Calculations with PET-OMat-S in UPET 0.3.1 gave the transverse speed of sound, volume per atom and elastic constant C11 for 6 crystals with the half-Heusler structure that contain arsenic, which are tabulated below.

```
crystal  transverse speed of sound (km/s)  volume per atom (Å³)  C11 (GPa)
LiHgAs                              1.710                21.784         67
MnPtAs                              1.668                18.086        140
MnCoAs                              2.647                13.983        196
TmNiAs                              2.641                18.305        207
ZrCoAs                              3.329                16.566        255
TiCoAs                              3.439                14.700        255
```

Crystals with a larger volume per atom mostly showed a lower transverse speed of sound. Against this tendency, the volume per atom of LiHgAs (21.784 Å³) exceeded that of MnPtAs (18.086 Å³), while the transverse speed of sound of LiHgAs, at 1.710 km/s, was higher than that of MnPtAs, at 1.668 km/s.